The mean nearest-neighbour distance and minimum direct gap of 9 crystals that contain lanthanum were obtained from vdW-DF calculations performed with SIESTA 5.4.2 and are collected in the table.

```
crystal                    mean nearest-neighbour distance (Å)  minimum direct gap (eV)
LaAlO3 (cubic perovskite)                               2.0852                      3.8
LaAlO3 (I4/mcm)                                         2.0680                      3.8
KLaHf2O6 (I-42m)                                        2.2205                      3.7
LaScO3 (I4/mcm)                                         2.1835                      3.4
LaGaO3 (I4/mcm)                                         2.1236                      3.0
LaLuO3 (I4/mcm)                                         2.2673                      2.6
LaSO (Cmce)                                             2.3463                      2.0
LaAuS2 (Pnnm)                                           2.5431                      1.9
LaAuSe2 (Pnnm)                                          2.6875                      1.9
```

The extremes of the mean nearest-neighbour distance are given by LaAuSe2 with 2.6875 Å at the upper end and by LaAlO3 (I4/mcm) with 2.0680 Å at the lower end. Crystals with a larger mean nearest-neighbour distance tend to have a smaller minimum direct gap. KLaHf2O6 goes against this: its mean nearest-neighbour distance is larger than that of LaGaO3 (2.2205 Å against 2.1236 Å), yet its minimum direct gap is larger (3.7 eV against 3.0 eV).